For 10 crystals that contain sulfur, GPAW 26.7.0 calculations at the LDA level give the band gaps shown below. Structures were relaxed beforehand with PBE. Unlike the other columns, mean atomic mass is taken from the formula rather than calculated.

| crystal | structure | band gap (eV) | mean atomic mass (u) |
|---|---|---|---|
| Cd6TeSe4S | P3m1 | 0.000 | 95.83 |
| Zn4Hg4Te3SeS4 | P3m1 | 0.000 | 103.37 |
| HfW3S4O4 | Cmmm | 0.000 | 76.85 |
| TaFeS4 | Cmmm | 0.000 | 60.84 |
| Cu2AuAsS4 | P-42m | 0.000 | 65.90 |
| Sn2Pb2Te2SeS | Pm | 0.192 | 127.26 |
| Pb4TeS3 | P1 | 0.434 | 131.57 |
| HfZnTl2S4 | C2/m | 0.877 | 97.61 |
| Cs2LaLuS4 | C2/m | 2.037 | 88.49 |
| Mg2SeS | R3m | 2.389 | 39.91 |

The mean atomic mass does not follow the band gap in any clear way.

As a rule, band gaps calculated with LDA fall below measured values.